Calculated Debye temperature, lattice parameter a, Poisson's ratio and Young's modulus of crystals of space group Pm-3m that contain nitrogen

The table lists 10 crystals of space group Pm-3m that contain nitrogen together with their Debye temperature, lattice parameter a, Poisson's ratio and Young's modulus. All values were calculated with r2SCAN in the unnamed plane-wave code.

```json
[
  {"crystal": "ZrV3N4", "elastic Debye temperature (K)": 805.36, "a (Å)": 4.2576, "Poisson's ratio": 0.26, "Young's modulus (GPa)": 436.30},
  {"crystal": "Zr3InN4", "elastic Debye temperature (K)": 573.31, "a (Å)": 4.6245, "Poisson's ratio": 0.27, "Young's modulus (GPa)": 304.14},
  {"crystal": "ScIn3N4", "elastic Debye temperature (K)": 559.73, "a (Å)": 4.6224, "Poisson's ratio": 0.25, "Young's modulus (GPa)": 286.90},
  {"crystal": "Hf4CN3", "elastic Debye temperature (K)": 531.71, "a (Å)": 4.5535, "Poisson's ratio": 0.23, "Young's modulus (GPa)": 447.48},
  {"crystal": "Ca3SiN", "elastic Debye temperature (K)": 487.15, "a (Å)": 4.7840, "Poisson's ratio": 0.22, "Young's modulus (GPa)": 103.08},
  {"crystal": "Hf3InN4", "elastic Debye temperature (K)": 459.42, "a (Å)": 4.5800, "Poisson's ratio": 0.28, "Young's modulus (GPa)": 314.27},
  {"crystal": "Y3MgN", "elastic Debye temperature (K)": 395.79, "a (Å)": 4.8796, "Poisson's ratio": 0.22, "Young's modulus (GPa)": 125.24},
  {"crystal": "La3AlN", "elastic Debye temperature (K)": 311.43, "a (Å)": 5.0987, "Poisson's ratio": 0.23, "Young's modulus (GPa)": 111.86},
  {"crystal": "Y3CuN", "elastic Debye temperature (K)": 309.90, "a (Å)": 4.7352, "Poisson's ratio": 0.32, "Young's modulus (GPa)": 94.20},
  {"crystal": "La3InN", "elastic Debye temperature (K)": 285.80, "a (Å)": 5.1391, "Poisson's ratio": 0.23, "Young's modulus (GPa)": 111.55}
]
```

The largest lattice parameter a in the table belongs to La3InN, at 5.1391 Å. The smallest belongs to ZrV3N4, at 4.2576 Å. Next we compare the Young's modulus with the lattice parameter a. Crystals with a higher Young's modulus mostly have a smaller lattice parameter a. An example against the trend is La3AlN compared with Y3CuN. With 111.86 GPa against 94.20 GPa, La3AlN has the higher Young's modulus. Its lattice parameter a, however, is larger: 5.0987 Å against 4.7352 Å.